VASP calculations at the PBE level gave the maximum zone-centre phonon frequency without LO shift and bulk modulus of 18 crystals of four elements shown in the table. Unlike the other columns, the mean atomic mass is not calculated but taken from the formula.

| crystal | structure | max. phonon at Γ, no LO shift (cm⁻¹) | mean atomic mass (u) | bulk modulus (GPa) |
|---|---|---|---|---|
| SiGeSn2O8 | Cmmm | 774.2 | 38.8 | 204.5 |
| HfSiCN | P4/mmm | 588.2 | 58.1 | 194.6 |
| Li2PbPN | P4/mmm | 583.5 | 53.2 | 64.3 |
| GaBSbAs | Pmm2 | 545.5 | 69.3 | 72.7 |
| Cu3AgSO | R3m | 533.0 | 57.8 | 51.5 |
| TiPbSeO2 | P4/mmm | 355.9 | 73.2 | 104.4 |
| CoPdSiGe | P4mm | 338.0 | 66.5 | 153.4 |
| Ga4SbAsP2 | Amm2 | 328.7 | 67.2 | 61.7 |
| Zn4TeSeS2 | P3m1 | 311.5 | 66.5 | 57.4 |
| In5SbAsP3 | R3m | 303.3 | 86.4 | 50.7 |
| AlGaInSb3 | P3m1 | 303.0 | 96.1 | 42.8 |
| Mg2Cd2TeSe3 | P3m1 | 298.6 | 79.7 | 41.8 |
| AlIn3Sb3As | R3m | 287.4 | 101.5 | 41.9 |
| Zn5Te2SeS2 | Imm2 | 280.7 | 72.5 | 55.2 |
| NaSbSeS | R3m | 225.1 | 63.9 | 39.4 |
| Zn2HgTe2Se | I-4m2 | 180.2 | 110.9 | 43.6 |
| ZnCdHgTe3 | Cm | 161.7 | 126.9 | 36.9 |
| CdHgTeSe | Pmm2 | 157.2 | 129.9 | 38.6 |

The maximum zone-centre phonon frequency without LO shift and the bulk modulus tend to increase together: crystals with a higher maximum zone-centre phonon frequency without LO shift mostly have a higher bulk modulus. This does not hold for Li2PbPN and CoPdSiGe: Li2PbPN has the higher maximum zone-centre phonon frequency without LO shift of the two, 583.5 cm⁻¹ compared with 338.0 cm⁻¹, while its bulk modulus of 64.3 GPa is lower than the 153.4 GPa of CoPdSiGe. The bulk modulus is highest for SiGeSn2O8 (204.5 GPa) and lowest for ZnCdHgTe3 (36.9 GPa).